Each of the 11 crystals that contain oxygen in the table has its elastic constant C13 and formation energy from a calculation with MACE-MPA-0, run in MACE.

```
crystal     structure  C13 (GPa)  formation energy (eV/atom)
CaHf2PbO6      P4/mmm         88                     -3.0507
NaTaO3            R3c         76                     -2.8124
BaGeSO2        P4/mmm         45                     -1.5430
Hf5CO4           R-3m        195                     -2.1775
Ba3Nb2PbO9      P-3m1         65                     -2.7089
Mg4SiGeO8        P3m1         58                     -2.6668
Zn3CdO4         P-4m2        103                     -1.4460
NbAlPb2O6      P4/mmm        114                     -2.2328
MgZnO2          P-4m2        105                     -2.1650
Al3GaCu4O8      P-3m1         87                     -2.0144
KLiTa2O6           R3         33                     -2.7953
```

Hf5CO4 has the highest elastic constant C13 in the table, 195 GPa, and KLiTa2O6 has the lowest, at 33 GPa. In this table, the formation energy and the elastic constant C13 show no clear relation. Nearly the same formation energy does not mean the same elastic constant C13, as Hf5CO4 (-2.1775 eV/atom, 195 GPa) and MgZnO2 (-2.1650 eV/atom, 105 GPa) show.